Table: volume per atom and density for crystals that contain bromine

Below are calculated volume per atom and density for 11 crystals that contain bromine. The method throughout is PBE, and the code is VASP. We list the mean atomic mass for reference only, since it comes from the formula and not from the calculations.

```
crystal	volume per atom (Å³)	mean atomic mass (u)	density (g/cm³)
GeBr4 (I-43m)	53.0	78	2.456
CoBr (CsCl type)	17.1	69	6.745
SnBrCl3 (R3m)	30.8	61	3.292
SbBr (P4/mmm)	26.8	101	6.248
BiBr2 (I4/mmm)	32.5	123	6.279
Mg2Br3 (P-3m1)	29.2	58	3.275
LiTaBr4 (P6/mmm)	24.6	85	5.700
Zr2Br (I4/mmm)	22.9	87	6.336
RuBr4 (Pm-3m)	34.9	84	4.008
AgBr2 (cubic Laves)	29.7	89	4.997
RbHoBr4 (P6/mmm)	32.2	95	4.899
```

The largest volume per atom belongs to GeBr4, with 53.0 Å³, and the smallest volume per atom to CoBr, with 17.1 Å³. There is a rough trend in the table: a larger volume per atom mostly comes with a lower density. For BiBr2 and Mg2Br3 the rule breaks down. The volume per atom is 32.5 Å³ for BiBr2 and 29.2 Å³ for Mg2Br3, while the density is 6.279 g/cm³ for BiBr2 and 3.275 g/cm³ for Mg2Br3, so the density of BiBr2 is higher. The higher density of BiBr2 compared with Mg2Br3, despite its larger volume per atom, comes from its heavier atoms: 123 u on average against 58 u. Density is the mean atomic mass divided by the volume per atom, so nothing else is needed to explain it. For Mg2Br3 the volume per atom is 29.2 Å³ and the density is 3.275 g/cm³. For AgBr2 the volume per atom is almost the same, 29.7 Å³, but the density is 4.997 g/cm³.